We look at 19 films with (110) faces in this table. The columns hold the work function, surface energy and mean nearest-neighbour distance. Every value was calculated with VASP 6.6.1 using r2SCAN.

| crystal | crystal structure | film | work function (eV) | surface energy (J/m²) | mean nearest-neighbour distance (Å) |
|---|---|---|---|---|---|
| SrCaN(110) | P2/m | 9.5 Å | 2.2 | 0.614 | 2.41 |
| SrCd(110) | CsCl type | 16.9 Å | 2.9 | 0.575 | 3.43 |
| CaHg(110) | CsCl type | 7.9 Å | 3.2 | 0.670 | 3.21 |
| Th(110) | fcc | 7.0 Å | 3.2 | 1.304 | 3.46 |
| CaCdAu2(110) | Heusler | 7.3 Å | 3.6 | 0.674 | 2.93 |
| ScAg(110) | CsCl type | 7.2 Å | 3.6 | 1.258 | 2.88 |
| LiBi(110) | P4/mmm | 9.4 Å | 3.7 | 0.419 | 3.02 |
| LiMgPdSn(110) | F-43m | 4.5 Å | 3.8 | 0.867 | 2.69 |
| Li2InNi(110) | F-43m | 8.7 Å | 3.9 | 0.991 | 2.57 |
| LiPd2Ge(110) | Heusler | 10.6 Å | 4.2 | 0.905 | 2.56 |
| HfRu(110) | CsCl type | 9.1 Å | 4.5 | 2.568 | 2.72 |
| TiRu(110) | CsCl type | 8.6 Å | 4.6 | 2.810 | 2.59 |
| Si3C(110) | Imm2 | 9.7 Å | 4.7 | 1.582 | 1.88 |
| ZnRu2Ge(110) | P4/mmm | 8.4 Å | 4.7 | 1.770 | 2.54 |
| FeSi2(110) | fluorite | 3.8 Å | 4.7 | 1.584 | 2.26 |
| Al3NiCuPt(110) | P4mm | 6.3 Å | 4.8 | 1.269 | 2.51 |
| SrB6(110) | Pm-3m | 11.9 Å | 4.9 | 3.039 | 1.88 |
| Ir(110) | fcc | 8.1 Å | 4.9 | 3.058 | 2.61 |
| SbO2(110) | C2/c | 10.1 Å | 5.7 | 1.476 | 1.97 |

In this set, Ir(110) has the highest surface energy: 3.058 J/m². LiBi(110) lies at the other end, with 0.419 J/m². Now compare surface energy and work function. Crystals with a higher surface energy mostly have a larger work function as well. This is a tendency, not a strict rule.

Here is a case that breaks the rule. HfRu(110) has a surface energy of 2.568 J/m², Al3NiCuPt(110) one of 1.269 J/m². So the surface energy is higher for HfRu(110). Its work function is 4.5 eV, though, and that is smaller than 4.8 eV for Al3NiCuPt(110). In this table, 3 crystals contain ruthenium. Their mean surface energy is 2.383 J/m². The remaining crystals average 1.268 J/m².